**Calculated bulk modulus, transverse speed of sound and minimum optical phonon frequency for crystals of space group C2/m**

The table below lists bulk modulus, transverse speed of sound and minimum optical phonon frequency for 15 crystals of space group C2/m, calculated with PET-OMAD-S in UPET. The mean atomic mass is not a calculated result. It follows directly from the formula.

| crystal | mean atomic mass (u) | bulk modulus (GPa) | transverse speed of sound (km/s) | min. optical phonon at Γ (cm⁻¹) |
|---|---|---|---|---|
| VWSi4 | 58 | 195 | 4.6 | 194.4 |
| NbAsP | 66 | 138 | 3.6 | 137.8 |
| TaSb2 | 141 | 108 | 2.6 | 99.6 |
| Sc6As2S | 50 | 79 | 3.3 | 94.4 |
| Zr3Hf3N4 | 87 | 188 | 3.1 | 93.8 |
| Hf8C3N3 | 108 | 205 | 3.0 | 85.6 |
| TaV4 | 77 | 167 | 1.6 | 82.7 |
| Ti4Fe2O | 46 | 166 | 3.9 | 79.3 |
| Hf3Ta2N5 | 97 | 261 | 2.9 | 70.8 |
| KHgS | 91 | 29 | 1.4 | 42.1 |
| Pb6Te5Se | 163 | 44 | 1.6 | 29.1 |
| SnPb3Te2Se2 | 144 | 44 | 1.7 | 18.9 |
| GaInS3 | 56 | 61 | 2.4 | -63.4 |
| TiMo3C4 | 48 | 307 | 4.4 | -85.5 |
| TaV2MoC4 | 53 | 294 | 4.2 | -90.2 |

The highest bulk modulus in the table belongs to TiMo3C4 (307 GPa), the lowest to KHgS (29 GPa). In most pairs of crystals, the one with the higher transverse speed of sound also has the higher bulk modulus. Ti4Fe2O and Hf3Ta2N5 go against this tendency. Ti4Fe2O has the higher transverse speed of sound (3.9 km/s against 2.9 km/s), yet its bulk modulus is lower (166 GPa against 261 GPa). Sc6As2S likewise does not follow the pattern when set beside TaV4. With 3.3 km/s against 1.6 km/s, its transverse speed of sound is higher, while its bulk modulus is lower: 79 GPa for Sc6As2S and 167 GPa for TaV4. For the 3 entries that contain carbon, the mean bulk modulus is 269 GPa. The remaining entries give 123 GPa. Any negative value among the phonon frequencies below marks an imaginary frequency. Such a frequency tells us that the structure would not stay in this form.